### Calculated density of states near the Fermi level and defect formation energy: point defects in crystals that contain gallium

The table below lists the density of states near the Fermi level and defect formation energy of 8 point defects in crystals that contain gallium, calculated with r2SCAN in the unnamed plane-wave code.

| crystal | crystal structure | defect | DOS within 0.4 eV of the Fermi level (states/eV per atom) | defect formation energy (eV) |
|---|---|---|---|---|
| Ga2InAu2 | P6_3/mmc | Au-on-In antisite, cell of 30 atoms | 0.33 | 0.9 |
| LaMgGa | P-62m | Mg-on-La antisite, cell of 27 atoms | 0.41 | 1.4 |
| Ga5Pd | I4/mcm | Pd-on-Ga antisite (9-fold site), cell of 48 atoms | 0.27 | 0.6 |
| Nb3Ga | Pm-3n | Nb vacancy, cell of 31 atoms | 1.05 | 1.9 |
| GaPt5P | P4/mmm | Ga-on-Pt antisite (11-fold site), cell of 28 atoms | 0.31 | 0.7 |
| GaAgO2 | P3m1 | Ga-on-Ag antisite, cell of 36 atoms | 0.08 | -2.9 |
| SrGa2Au2 | P4/nmm | Au vacancy (4-fold site), cell of 29 atoms | 0.44 | 1.1 |
| Ga7Pt3 | Im-3m | Ga vacancy (7-fold site), cell of 39 atoms | 0.26 | 1.1 |

As a tendency, a crystal with a higher defect formation energy also has a higher density of states near the Fermi level. Not every pair fits. Take the Ga vacancy in Ga7Pt3 (defect formation energy 1.1 eV, density of states near the Fermi level 0.26 states/eV per atom) and the Ga-on-Pt antisite in GaPt5P (defect formation energy 0.7 eV, density of states near the Fermi level 0.31 states/eV per atom): the Ga vacancy in Ga7Pt3 has the higher defect formation energy, yet its density of states near the Fermi level is lower. The defect energies are for neutral defects, with atoms exchanged with the pure elements.